Computed Drude plasma energy, elastic constant C12 and elastic constant C33 of crystals that contain zirconium

We calculate the Drude plasma energy, elastic constant C12 and elastic constant C33 of 9 crystals that contain zirconium with PBE, using VASP 6.6.1, and collect the results below.

| crystal | Drude plasma energy (eV) | C12 (GPa) | C33 (GPa) |
|---|---|---|---|
| ZrHfC2 (P4/mmm) | 3.2 | 133 | 485 |
| Zr2Zn (I4/mmm) | 4.2 | 70 | 110 |
| ZrNiRuSi2 (I-4m2) | 4.5 | 134 | 315 |
| ZrVC2 (P4/mmm) | 4.5 | 149 | 529 |
| ZrNiPtSi2 (I-4m2) | 4.7 | 118 | 293 |
| ZrPtRuSi2 (I-4m2) | 4.8 | 141 | 342 |
| ZrWN (P3m1) | 4.9 | 103 | 414 |
| ZrN (NiAs type) | 5.1 | 140 | 512 |
| Zr2HfCN2 (I4mm) | 6.3 | 169 | 505 |

ZrVC2 has the highest elastic constant C33 in the table, at 529 GPa, and Zr2Zn the lowest, at 110 GPa. In general, where the elastic constant C12 is higher, the elastic constant C33 is higher too.

Compare ZrNiRuSi2 and ZrWN. The elastic constant C12 of ZrNiRuSi2 is higher, 134 GPa against 103 GPa, yet its elastic constant C33 of 315 GPa is lower than the 414 GPa of ZrWN. The mean elastic constant C33 is 506 GPa over the 3 crystals that contain carbon and 331 GPa over the others. Calculations of this kind do not show whether all of these crystals can be made, and some of them exist only on paper.